Below are LDA results for 9 films with (0001) faces. The calculations were run in SIESTA and give the mean nearest-neighbour distance and surface energy of each crystal.

```json
[
  {"crystal": "Sb(0001)", "crystal structure": "R-3m", "film": "11.0 Å", "mean nearest-neighbour distance (Å)": 2.9183, "surface energy (J/m²)": 0.4},
  {"crystal": "Cd(0001)", "crystal structure": "hcp", "film": "7.9 Å", "mean nearest-neighbour distance (Å)": 2.9545, "surface energy (J/m²)": 0.6},
  {"crystal": "Mg(0001)", "crystal structure": "hcp", "film": "10.3 Å", "mean nearest-neighbour distance (Å)": 3.1314, "surface energy (J/m²)": 0.7},
  {"crystal": "GeO2(0001)", "crystal structure": "P3_121", "film": "7.5 Å", "mean nearest-neighbour distance (Å)": 1.7681, "surface energy (J/m²)": 1.1},
  {"crystal": "In3Ni2(0001)", "crystal structure": "P-3m1", "film": "15.8 Å", "mean nearest-neighbour distance (Å)": 2.5955, "surface energy (J/m²)": 1.5},
  {"crystal": "In2O3(0001)", "crystal structure": "R-3c", "film": "4.9 Å", "mean nearest-neighbour distance (Å)": 2.0293, "surface energy (J/m²)": 1.5},
  {"crystal": "Rh2O3(0001)", "crystal structure": "R-3c", "film": "9.3 Å", "mean nearest-neighbour distance (Å)": 1.9540, "surface energy (J/m²)": 1.9},
  {"crystal": "Rh(0001)", "crystal structure": "hcp", "film": "15.2 Å", "mean nearest-neighbour distance (Å)": 2.6306, "surface energy (J/m²)": 2.7},
  {"crystal": "Si3N4(0001)", "crystal structure": "P6_3/m", "film": "4.4 Å", "mean nearest-neighbour distance (Å)": 1.6664, "surface energy (J/m²)": 3.4}
]
```

- Of all crystals listed, Si3N4(0001) has the highest surface energy (3.4 J/m²). Sb(0001) has the lowest surface energy (0.4 J/m²).
- Crystals with a larger mean nearest-neighbour distance tend to have a lower surface energy. The trend is not strict.
- The trend does not hold for Rh(0001) and GeO2(0001). Rh(0001) has a larger mean nearest-neighbour distance than GeO2(0001) (2.6306 Å and 1.7681 Å). Its surface energy of 2.7 J/m² is still higher than the 1.1 J/m² of GeO2(0001).